# Computed outward shift of the neighbours and gap between filled and empty levels for point defects in crystals that contain sulfur

Each of the 7 point defects in crystals that contain sulfur in the table was calculated with vdW-DF-cx using SIESTA, and the columns give their outward shift of the neighbours and gap between filled and empty levels.

| crystal | crystal structure | defect | mean outward shift of neighbours (Å) | gap between filled and empty levels (eV) |
|---|---|---|---|---|
| ZrHfS4 | P-3m1 | Hf vacancy, +1.5% biaxial strain in the (0001) plane, cell of 23 atoms | -0.28 | 0.75 |
| CdZnS2 | P3m1 | S vacancy (next to 1 Cd and 3 Zn), cell of 31 atoms | -0.23 | 1.33 |
| MgCdS2 | R-3m | Mg-on-Cd antisite, cell of 28 atoms | -0.05 | 1.51 |
| W3MoS8 | Imm2 | S vacancy (site 4 of 4), cell of 23 atoms | -0.03 | 0.22 |
| Hf2Se3S | P3m1 | Se-on-S antisite, −2% biaxial strain in the (0001) plane, cell of 24 atoms | 0.03 | 0.00 |
| Cd2HgSeS2 | P3m1 | Se-on-Hg antisite, +1.6% biaxial strain in the (0001) plane, cell of 24 atoms | 0.07 | 0.28 |
| BiSb3Te4S2 | Cm | Te-on-S antisite (3-fold site), cell of 30 atoms | 0.09 | 0.12 |

On the whole, the gap between filled and empty levels is smaller where the outward shift of the neighbours is larger. The trend does not hold for the Mg-on-Cd antisite in MgCdS2 and the Hf vacancy in ZrHfS4. With -0.05 Å, the Mg-on-Cd antisite in MgCdS2 has the larger outward shift of the neighbours (against -0.28 Å for the Hf vacancy in ZrHfS4), but its gap between filled and empty levels is larger: 1.51 eV against 0.75 eV. The mean gap between filled and empty levels is 1.04 eV for the 3 crystals that contain cadmium and 0.27 eV for all other crystals in the table. Of the crystals listed, the Mg-on-Cd antisite in MgCdS2 has the largest gap between filled and empty levels, 1.51 eV, and the Se-on-S antisite in Hf2Se3S the smallest, 0.00 eV.